This table covers 9 point defects in crystals that contain oxygen. For each it gives change in volume per atom, distance to the site's neighbours and density of states near the Fermi level, as calculated with PBE using the unnamed plane-wave code.

| crystal | crystal structure | defect | change in volume (%) | mean distance to neighbours (Å) | DOS within 0.4 eV of the Fermi level (states/eV per atom) |
|---|---|---|---|---|---|
| Hf3O | R-3c | Se-doped, cell of 32 atoms | 3.621 | 2.5134 | 0.535 |
| HgReO3 | cubic perovskite | Ga-doped, cell of 40 atoms | -0.229 | 2.0147 | 0.508 |
| BaBiO3 | C2/m | 16.7% N | -2.130 | 2.1540 | 0.194 |
| HfWO4 | P-1 | 16.7% Nb | 0.335 | 2.1146 | 0.474 |
| Sr2HfRuO6 | C2/m | La-doped, cell of 40 atoms | 0.107 | 2.8138 | 0.323 |
| La6In2CO | P4/mmm | N-doped, cell of 40 atoms | 0.307 | 2.5629 | 0.661 |
| NaFeO2 | R-3m | As-doped, cell of 28 atoms | 6.101 | 2.3559 | 0.387 |
| Ba2TiRuO6 | P4/mmm | Nb-doped, cell of 40 atoms | 1.284 | 2.0026 | 0.323 |
| MnIn2FeO6 | P-6m2 | 25% Sn | 1.017 | 2.1992 | 0.258 |

In this table, the distance to the site's neighbours does not clearly track the density of states near the Fermi level. The distance to the site's neighbours ranges from 2.0026 Å for Nb-doped Ba2TiRuO6 to 2.8138 Å for La-doped Sr2HfRuO6. The mean distance to the site's neighbours is 2.4806 Å for the 3 crystals that contain hafnium and 2.2149 Å for the rest.